### Calculated defect formation energy, outward shift of the neighbours and maximum shift of a host atom for point defects in crystals that contain sulfur

This table holds calculated values of the defect formation energy, outward shift of the neighbours and maximum shift of a host atom for 8 point defects in crystals that contain sulfur. The calculations were done in GPAW at the PBE+D3(BJ) level.

| crystal | crystal structure | defect | defect formation energy (eV) | mean outward shift of neighbours (Å) | max. shift of a host atom (Å) |
|---|---|---|---|---|---|
| ZrHfSeS3 | P3m1 | S vacancy (site 2 of 3), cell of 23 atoms | 4.3 | 0.066 | 0.07 |
| Mo2TeS3 | P3m1 | S-on-Mo antisite (next to 3 S and 3 Te), cell of 24 atoms | 4.1 | 0.082 | 0.12 |
| WMoSeS3 | P3m1 | S vacancy (site 6 of 6), cell of 35 atoms | 3.6 | -0.034 | 0.03 |
| Ga2TeS | P-6m2 | Ga-on-S antisite, +1.5% biaxial strain in the (0001) plane, cell of 32 atoms | 2.6 | 0.022 | 0.13 |
| Al4Se3S | P3m1 | Al vacancy (site 3 of 4), cell of 31 atoms | 2.5 | -0.668 | 1.22 |
| GaInSeS | P-6m2 | Se vacancy, cell of 31 atoms | 1.7 | -0.270 | 0.28 |
| ZrS2 | CdI2 type | S-on-Zr antisite, −4.5% biaxial strain in the (0001) plane, cell of 27 atoms | 1.1 | -0.067 | 0.11 |
| NbWSe2S2 | P-6m2 | W-on-Nb antisite, cell of 24 atoms | 0.7 | -0.037 | 0.07 |

The largest outward shift of the neighbours in the table belongs to the S-on-Mo antisite in Mo2TeS3 (0.082 Å). The smallest outward shift of the neighbours belongs to the Al vacancy in Al4Se3S (-0.668 Å). Crystals with a higher defect formation energy mostly have a larger outward shift of the neighbours as well, although this is a tendency rather than a strict rule. Compare the Al vacancy in Al4Se3S with the W-on-Nb antisite in NbWSe2S2. Although the defect formation energy of the Al vacancy in Al4Se3S (2.5 eV) is higher than that of the W-on-Nb antisite in NbWSe2S2 (0.7 eV), the outward shift of the neighbours of the Al vacancy in Al4Se3S (-0.668 Å) is smaller than that of the W-on-Nb antisite in NbWSe2S2 (-0.037 Å).